For this part of the report, 14 films that contain caesium were calculated with PBE in GPAW, and their minimum direct gap and electron affinity are given in the table.

| crystal | crystal structure | film | minimum direct gap (eV) | electron affinity (eV) |
|---|---|---|---|---|
| CsKH2(001) | – | 11 Å, Cs at the surface | 2.266 | 0.731 |
| CsGeBr3(11-20) | R3m | 8.0 Å | 2.575 | 3.224 |
| CsBiF6(11-20) | R-3 | 4.1 Å | 3.291 | 6.079 |
| CsKBr2(11-20) | R-3m | 5.0 Å | 4.088 | 1.576 |
| CsTlI2(10-10) | P-3m1 | 4.5 Å | 2.742 | 2.648 |
| Cs2HF(11-20) | R-3m | 8.8 Å | 2.377 | 0.762 |
| CsKY2F8(11-20) | – | 8 Å, Cs at the surface | 6.389 | 1.005 |
| CsNaF2(11-20) | R-3m | 7.6 Å | 4.696 | 0.948 |
| Cs2RbNaI4(11-20) | – | 11 Å, Na at the surface | 3.362 | 2.031 |
| Cs2GeF6(110) | Fm-3m | 6.5 Å | 5.965 | 1.973 |
| CsRbICl(11-20) | R3m | 5.1 Å | 3.752 | 1.570 |
| Cs2CdCl4(100) | I4/mmm | 10.8 Å | 3.505 | 2.828 |
| CsPbBr3(100) | I4/mcm | 16.6 Å | 2.216 | 3.655 |
| Cs4PBr(11-20) | R-3m | 6.2 Å | 0.149 | 1.654 |

The largest electron affinity in the table was found for CsBiF6(11-20), at 6.079 eV, while the smallest electron affinity was that of CsKH2(001), at 0.731 eV. Sorting the crystals by electron affinity did not bring them into any recognisable order of minimum direct gap. The mean electron affinity was 1.104 eV for the 3 crystals that contain potassium and 2.488 eV for the remaining ones.